# Calculated band gaps for crystals that contain tellurium

The table below lists the band gaps of 17 crystals that contain tellurium, as calculated with LDA in CP2K 2026.2. Structural relaxation was carried out beforehand, with r2SCAN+D3(BJ). Unlike the other columns, the mean atomic mass is not calculated but taken from the formula.

```json
[
  {"crystal": "Cu2TeS", "structure": "P4mm", "band gap (eV)": 0.00, "mean atomic mass (u)": 72},
  {"crystal": "Al2Ga6TeSe7", "structure": "P3m1", "band gap (eV)": 0.48, "mean atomic mass (u)": 72},
  {"crystal": "MoTeS", "structure": "R3m", "band gap (eV)": 0.42, "mean atomic mass (u)": 85},
  {"crystal": "Mo4TeSe7", "structure": "Cm", "band gap (eV)": 0.76, "mean atomic mass (u)": 89},
  {"crystal": "Mo5Te2Se8", "structure": "Cm", "band gap (eV)": 0.81, "mean atomic mass (u)": 91},
  {"crystal": "GaInTeSe2", "structure": "R3m", "band gap (eV)": 0.00, "mean atomic mass (u)": 94},
  {"crystal": "GaSbTeSe2", "structure": "R3m", "band gap (eV)": 0.00, "mean atomic mass (u)": 95},
  {"crystal": "Ga3InTe4", "structure": "P3m1", "band gap (eV)": 0.29, "mean atomic mass (u)": 104},
  {"crystal": "MoTe4Br", "structure": "P-1", "band gap (eV)": 0.79, "mean atomic mass (u)": 114},
  {"crystal": "MoTe2", "structure": "P2_1/m", "band gap (eV)": 0.00, "mean atomic mass (u)": 117},
  {"crystal": "LaTe2", "structure": "P6_3/mmc", "band gap (eV)": 0.00, "mean atomic mass (u)": 131},
  {"crystal": "LaTe2", "structure": "P4/nmm", "band gap (eV)": 0.00, "mean atomic mass (u)": 131},
  {"crystal": "GeBiTe3", "structure": "P-31m", "band gap (eV)": 0.22, "mean atomic mass (u)": 133},
  {"crystal": "In2Bi2Sb2Te9", "structure": "C2/m", "band gap (eV)": 0.00, "mean atomic mass (u)": 136},
  {"crystal": "InBi2SbTe6", "structure": "Cm", "band gap (eV)": 0.24, "mean atomic mass (u)": 142},
  {"crystal": "Bi3SbTe6", "structure": "Pm", "band gap (eV)": 0.28, "mean atomic mass (u)": 151},
  {"crystal": "Bi5SbTe9", "structure": "Cm", "band gap (eV)": 0.31, "mean atomic mass (u)": 154}
]
```

Separating the 5 crystals that contain molybdenum from the others gives mean band gaps of 0.56 eV and 0.15 eV, respectively. No clear connection between the band gap and the mean atomic mass can be seen among these crystals.